**Crystals of space group Fm-3m: density of states near the Fermi level and mean nearest-neighbour distance**

Calculated data: density of states near the Fermi level and mean nearest-neighbour distance of 6 crystals of space group Fm-3m. Method: PBE+D4. Program: CP2K. The column for mean atomic mass is not computed. It is taken from the chemical formula.

```
crystal,DOS within 0.2 eV of the Fermi level (states/eV per atom),mean atomic mass (u),mean nearest-neighbour distance (Å)
K3Ba,1.15,63.7,4.509
Cs2NaAgF6,0.95,51.1,2.366
ZnHg3,0.27,166.8,3.093
Cs2RbAgF6,1.01,57.3,2.424
CsK3,0.92,62.6,4.774
Cs2KAgF6,1.05,52.7,2.402
```

Mean nearest-neighbour distance ranges from 2.366 Å for Cs2NaAgF6 to 4.774 Å for CsK3. Mean nearest-neighbour distance and mean atomic mass tend to rise together. Where the mean nearest-neighbour distance is larger, the mean atomic mass is mostly higher. An example that breaks the trend is CsK3, whose mean nearest-neighbour distance of 4.774 Å is larger than the 3.093 Å of ZnHg3, but whose mean atomic mass of 62.6 u is lower than the 166.8 u of ZnHg3. The series Cs2NaAgF6 2.366 Å, Cs2KAgF6 2.402 Å, Cs2RbAgF6 2.424 Å replaces one element by the next one down its group. The mean nearest-neighbour distance increases every time.